## Calculated gap between filled and empty levels and maximum atomic spin moment for point defects in crystals that contain oxygen

This table holds calculated values of the gap between filled and empty levels and maximum atomic spin moment for 12 point defects in crystals that contain oxygen. The calculations were done in VASP at the PBE0 level. The crystal structures used here had been relaxed beforehand with PBEsol.

```
crystal,crystal structure,defect,gap between filled and empty levels (eV),max. spin moment of an atom (μB)
KLaO2,R-3m,"Ba-doped, cell of 28 atoms",0.00,0.127
Al2O3,R-3,25% Ge,1.33,0.371
LaAlO3,R-3c,"Ta-doped, cell of 40 atoms",2.15,1.398
ZnCr2O4,spinel,"Cr vacancy, cell of 27 atoms",1.05,2.905
ScFeBi2O6,R3,"Fe-on-Bi antisite (site 2 of 2), cell of 30 atoms",3.51,4.209
NaFeO2,P4_12_12,"Li interstitial, cell of 33 atoms",1.84,4.006
Hf3TiO8,I-42m,"Ta-doped, cell of 24 atoms",0.00,0.447
ScAl3O6,R3,"Ge-doped, cell of 40 atoms",2.15,0.353
KTaO3,cubic perovskite,"As-doped, cell of 40 atoms",0.00,0.420
GaCuO2,P6_3/mmc,"Cu-on-Ga antisite, cell of 32 atoms",1.25,0.939
CaIn2O4,spinel,"Ag-doped, cell of 28 atoms",0.00,0.331
MnO,R-3m,"O vacancy, −3.6% biaxial strain in the (0001) plane, cell of 27 atoms",3.19,4.499
```

Crystals with a larger maximum atomic spin moment mostly have a larger gap between filled and empty levels as well, although this is a tendency rather than a strict rule. Not every pair follows this. Although the Cr vacancy in ZnCr2O4 has a larger maximum atomic spin moment than Ge-doped ScAl3O6 (2.905 μB against 0.353 μB), its gap between filled and empty levels is smaller (1.05 eV against 2.15 eV).